This brief collects calculated values of distance to the site's neighbours, change in volume per atom and maximum atomic spin moment for 9 point defects in crystals that contain zinc. All calculations were done with PBEsol in the unnamed code.

| crystal | crystal structure | defect | mean distance to neighbours (Å) | change in volume (%) | max. spin moment of an atom (μB) |
|---|---|---|---|---|---|
| MgZn2Te3 | Imm2 | Bi-doped, cell of 30 atoms | 3.09 | 3.04 | 0.262 |
| Cu2ZnSnSe4 | I-42m | Mo-doped, cell of 40 atoms | 2.43 | -1.11 | 1.237 |
| ZnS | P6_3mc | Ti-doped, cell of 32 atoms | 2.39 | 1.07 | 1.319 |
| Cu2ZnSnS4 | I-42m | Cr-doped, cell of 40 atoms | 2.32 | 0.15 | 3.098 |
| ZnO | zinc blende | P-doped, cell of 32 atoms | 2.24 | 3.42 | 0.252 |
| MgZn2O3 | Pmm2 | 6.25% Ag | 2.20 | 1.13 | 0.267 |
| ZnWO4 | P2/c | 6.25% N | 2.03 | 0.55 | 0.540 |
| ZnCdO2 | P3m1 | Cu-doped, cell of 36 atoms | 2.00 | -0.10 | 0.560 |
| ZnCN2 | I-42d | Se-doped, cell of 32 atoms | 1.91 | 4.71 | 0.155 |

On the whole, the change in volume per atom and the maximum atomic spin moment move in opposite directions: a larger change in volume per atom mostly goes with a smaller maximum atomic spin moment. Compare Ti-doped ZnS with Cu-doped ZnCdO2: the change in volume per atom is 1.07 % for Ti-doped ZnS and -0.10 % for Cu-doped ZnCdO2, so Ti-doped ZnS has the larger change in volume per atom. Its maximum atomic spin moment, however, is larger, 1.319 μB against 0.560 μB. At 4.71 %, the change in volume per atom of Se-doped ZnCN2 is the largest in the set. At the other end is Mo-doped Cu2ZnSnSe4, with -1.11 %.